Minimum optical phonon frequency, density and maximum zone-centre phonon frequency without LO shift of crystals that contain tungsten

Using LDA as implemented in SIESTA, we obtain the minimum optical phonon frequency, density and maximum zone-centre phonon frequency without LO shift of 7 crystals that contain tungsten, shown in the table.

\begin{tabular}{lrrrr}
\hline
crystal & structure & min. optical phonon at Γ (cm⁻¹) & density (g/cm³) & max. phonon at Γ, no LO shift (cm⁻¹) \\
\hline
ZrWC2 & P4/mmm & 169 & 11.2 & 716 \\
TiWSi2 & P-6m2 & 162 & 8.3 & 432 \\
CuW & P4/mmm & 158 & 15.5 & 256 \\
Nb3W & P2/m & 139 & 11.5 & 247 \\
Zn6WO8 & Fm-3m & 64 & 7.5 & 597 \\
BaSrW2O8 & I-4 & 58 & 6.7 & 935 \\
WMoTe2Se2 & P-6m2 & 30 & 8.8 & 337 \\
\hline
\end{tabular}

The density mostly decreases as the maximum zone-centre phonon frequency without LO shift increases: a higher maximum zone-centre phonon frequency without LO shift usually comes with a lower density. Compared with TiWSi2, ZrWC2 has a higher maximum zone-centre phonon frequency without LO shift (716 cm⁻¹ against 432 cm⁻¹) but a higher density (11.2 g/cm³ against 8.3 g/cm³), contrary to the trend. With 15.5 g/cm³, CuW tops the table in density, and BaSrW2O8 comes last with 6.7 g/cm³.